The table below holds the gap between filled and empty levels and change in volume per atom of 9 point defects in crystals that contain oxygen. All values were calculated with r2SCAN in the unnamed plane-wave code.

```
crystal   crystal structure                      defect  gap between filled and empty levels (eV)  change in volume (%)
MoO3                 P2_1/c  Lu-doped, cell of 32 atoms                                      0.66                  6.15
ZnAlGaO4               Imma  Sb-doped, cell of 28 atoms                                      0.22                  5.23
MgO2                   Pa-3  Pb-doped, cell of 48 atoms                                      3.06                  4.12
Mg2Zn5O7                R3m   Y-doped, cell of 42 atoms                                      0.00                  2.90
MgZn4O5                 R3m                      25% Ga                                      0.00                  2.67
SrSc2O4                Cmcm  Lu-doped, cell of 42 atoms                                      3.27                  1.02
Cu2O                  Pn-3m  Pd-doped, cell of 48 atoms                                      0.00                  0.58
Ca2VO3                 C2/m  Cr-doped, cell of 48 atoms                                      1.09                  0.28
Zn5CdO6                P3m1  Al-doped, cell of 48 atoms                                      0.00                 −0.21
```

No clear relation between gap between filled and empty levels and change in volume per atom emerges from the table.